# Table of band gaps for crystals that contain caesium

Listed below are 18 crystals that contain caesium with their band gaps. The values were calculated in VASP 6.6.1 at the rSCAN level. Structural relaxation had been done beforehand with PBEsol. Unlike the other columns, the mean atomic mass followed directly from the chemical formula.

| crystal | structure | mean atomic mass (u) | band gap (eV) |
|---|---|---|---|
| Cs2SnPbI6 | P4/mmm | 135 | 0.81 |
| Cs2Pb2I3Br3 | Pmm2 | 130 | 1.75 |
| CsSnIBr2 | Amm2 | 108 | 0.22 |
| Cs2PbI3Cl3 | R3m | 107 | 0.00 |
| Cs2Pb2Br3Cl3 | Pmm2 | 103 | 2.14 |
| CsTe2Se6 | R-3m | 96 | 0.00 |
| Cs2ZrI3Cl3 | R3m | 94 | 2.37 |
| Cs2GeI3Cl3 | R3m | 92 | 0.52 |
| CsTaCl3 | P6_3/mmc | 84 | 0.00 |
| CsBrF | I4/mmm | 77 | 2.96 |
| Cs2Ge2Br3Cl3 | P-4m2 | 76 | 0.67 |
| Cs2PtCl6 | Fm-3m | 75 | 2.26 |
| CsGaSeO | Pmm2 | 74 | 0.00 |
| Cs2WCl6 | Fm-3m | 74 | 0.00 |
| CsRbPbCl6 | F-43m | 71 | 1.59 |
| CsTe2S6 | R-3m | 64 | 0.00 |
| CsRbSnCl6 | F-43m | 61 | 3.06 |
| CsVCl3 | P6_3/mmc | 58 | 0.52 |

Within this table, no clear connection was found between the mean atomic mass of a crystal and its band gap. A pair with nearly equal mean atomic mass was CsBrF, at 77 u, and Cs2Ge2Br3Cl3, at 76 u. The band gap was 2.96 eV for the first and 0.67 eV for the second.